### Crystals of two elements, calculated product of resistivity and mean free path, Grüneisen parameter and formation energy

VASP calculations with PBEsol gave the product of resistivity and mean free path, Grüneisen parameter and formation energy of the 12 crystals of two elements set out in the table.

| crystal | structure | resistivity × mean free path (×10⁻¹⁶ Ω m²) | Grüneisen parameter at 300 K | formation energy (eV/atom) |
|---|---|---|---|---|
| PdIr | P4/mmm | 4.80 | 2.52 | 0.17 |
| Al3Ag | I4/mmm | 6.74 | 2.49 | 0.01 |
| CuRh3 | Cu3Au type | 4.80 | 2.30 | 0.12 |
| NbRh3 | Cu3Au type | 9.24 | 2.24 | −0.55 |
| PtPb | NiAs type | 9.91 | 2.21 | −0.21 |
| Al3Ag | P-6m2 | 7.83 | 2.17 | −0.04 |
| VC | rock salt | 6.29 | 1.94 | −0.53 |
| Ga3Ni2 | P-3m1 | 12.63 | 1.87 | −0.46 |
| TiOs | CsCl type | 18.23 | 1.72 | −0.72 |
| Hf2Hg | I4/mmm | 12.44 | 1.58 | −0.20 |
| Al3Ni2 | P-3m1 | 13.15 | 1.55 | −0.63 |
| SrTl | CsCl type | 13.78 | 1.47 | −0.47 |

- Grüneisen parameter runs from 1.47 for SrTl up to 2.52 for PdIr.
- Product of resistivity and mean free path and Grüneisen parameter broadly run against each other here: a larger product of resistivity and mean free path usually comes with a smaller Grüneisen parameter.
- It does not hold for NbRh3 against VC: product of resistivity and mean free path 9.24 ×10⁻¹⁶ Ω m² against 6.29 ×10⁻¹⁶ Ω m², but Grüneisen parameter 2.24 against 1.94, so the Grüneisen parameter of NbRh3 is larger.
- TiOs and Al3Ni2 also break the pattern. Although TiOs has a larger product of resistivity and mean free path than Al3Ni2 (18.23 ×10⁻¹⁶ Ω m² and 13.15 ×10⁻¹⁶ Ω m² respectively), its Grüneisen parameter is larger: 1.72, compared with 1.55.